The table below lists the volume per atom, band gap on the k-point mesh and maximum atomic spin moment of 15 crystals that contain calcium, calculated with PBE+U in VASP. A gap below 0.1 eV counts as zero. The mean atomic mass is taken from the formula of each crystal, not from the calculations.

```
crystal      structure  volume per atom (Å³)  mean atomic mass (u)  gap on the k-point mesh (eV)  max. spin moment of an atom (μB)
CaV4Cr3O12         P-1                 10.59                    30                          0.32                              3.71
CaMnO3            Pnma                 10.83                    29                          0.50                              3.16
CaCo3Ir4O12       Im-3                 10.88                    59                          0.00                              2.51
CaCo3O4         P4_2mc                 11.49                    35                          0.67                              2.62
CaCr4CdO8         Pmmn                 12.19                    35                          2.82                              2.92
CaV2GeO6            Cc                 12.59                    31                          0.90                              1.96
Ca3MnOs2O9        Cmcm                 12.62                    47                          0.31                              4.41
CaV2P4O14          P-1                 12.64                    23                          2.09                              1.91
CaV2Bi2O9         Aea2                 12.92                    50                          2.05                              0.00
Ca2Co2SiO7     P-42_1m                 13.21                    28                          2.05                              2.95
CaMnCO5             Cm                 13.63                    23                          0.00                              3.60
Ca2Cr2GeO7     P-42_1m                 14.00                    31                          1.19                              2.83
Sr2CaMn4O8        Cmmm                 14.24                    38                          0.00                              4.25
Rb4CaNi3F12       R-3m                 16.29                    39                          5.75                              1.83
Ba2Ca2GdGe9        R3m                 24.33                    83                          0.00                              6.98
```

The band gap on the k-point mesh and the maximum atomic spin moment tend to move in opposite directions: a larger band gap on the k-point mesh usually comes with a smaller maximum atomic spin moment. Not every pair follows the pattern. For CaMnO3 and CaCo3Ir4O12, the band gaps on the k-point mesh are 0.50 eV and 0.00 eV, so CaMnO3 has the larger band gap on the k-point mesh, yet the maximum atomic spin moments are 3.16 μB and 2.51 μB, and the maximum atomic spin moment of CaMnO3 is the larger one. Among the 4 crystals that contain manganese, the band gap on the k-point mesh averages 0.20 eV, while the others average 1.62 eV.